For 6 crystals of two elements, the maximum atomic spin moments were calculated with LDA using Quantum ESPRESSO. The results are given in the table. The calculations used crystal structures that had been relaxed with PBE. The mean atomic mass is not a calculated result but follows directly from the chemical formula.

| crystal | structure | mean atomic mass (u) | max. spin moment of an atom (μB) |
|---|---|---|---|
| Ir3O4 | Fd-3m | 92 | 0.00 |
| Ni3Ir | R-3m | 92 | 0.67 |
| Ni3Pt | Cu3Au type | 93 | 0.72 |
| MoO2 | P4_2/mnm | 43 | 0.84 |
| VS2 | I-42d | 38 | 0.91 |
| MnHg | CsCl type | 128 | 3.76 |

Of the crystals in the table, MnHg has the largest maximum atomic spin moment (3.76 μB) and Ir3O4 the smallest maximum atomic spin moment (0.00 μB). No clear relation between the maximum atomic spin moment and the mean atomic mass is apparent in this table.